PBE calculations with GPAW were performed for 11 films with (100) faces, and the resulting electron affinity and band gap are given in the table. Prior to these calculations, all structures were relaxed with PBEsol.

```
crystal,crystal structure,film,electron affinity (eV),band gap (eV)
HfO2(100),–,"9 Å, Hf at the surface",1.79,3.241
AlGaO3(100),–,"12 Å, Al at the surface",3.57,3.231
VSbO4(100),I-4m2,3.9 Å,4.34,2.443
TiO2(100),P4_2/mnm,11.5 Å,5.50,2.133
GaInO3(100),C2/m,6.4 Å,4.88,1.955
Al4GaAs5(100),Imm2,4.0 Å,3.66,1.874
Al2GaAs2P(100),Imm2,4.0 Å,3.66,1.870
GaInP2(100),Pmn2_1,8.0 Å,3.71,1.760
Hf3Ti2O10(100),–,"9 Å, Ti at the surface",4.26,1.576
Rb2S3(100),Cmc2_1,14.7 Å,3.06,1.398
GaAlP2(100),Pmn2_1,5.8 Å,4.43,1.182
```

The band gap and the electron affinity of the listed crystals do not appear to be correlated in any clear way.